Computed Poisson's ratio, bulk modulus and maximum zone-centre phonon frequency without LO shift for a set of crystals that contain hafnium

The following table reports calculated Poisson's ratio, bulk modulus and maximum zone-centre phonon frequency without LO shift for 8 crystals that contain hafnium, obtained with SevenNet-0 in SevenNet.

```
crystal     structure  Poisson's ratio  bulk modulus (GPa)  max. phonon at Γ, no LO shift (cm⁻¹)
HfVW2N2          P4mm            0.359               296.5                                 738.0
Hf2MoCN2        P-3m1            0.384               289.4                                 536.3
HfTi3CN3         P4mm            0.284               280.9                                 604.1
HfTi2WC4         C2/m            0.321               266.8                                 662.1
BaSr2Hf3O9     P4/mmm            0.257               165.6                                 783.3
Ba2SrHf3O9     P4/mmm            0.253               163.9                                 769.0
KLaHf2O6         Pmm2            0.285               144.0                                 747.6
Hf2GeN4            Pm            0.346               125.8                                 823.3
```

The maximum zone-centre phonon frequency without LO shift and the bulk modulus are inversely correlated: where the maximum zone-centre phonon frequency without LO shift is higher, the bulk modulus is usually lower. This trend is not without exceptions. HfVW2N2 has a higher maximum zone-centre phonon frequency without LO shift than HfTi3CN3 (738.0 cm⁻¹ against 604.1 cm⁻¹), yet its bulk modulus is higher (296.5 GPa against 280.9 GPa).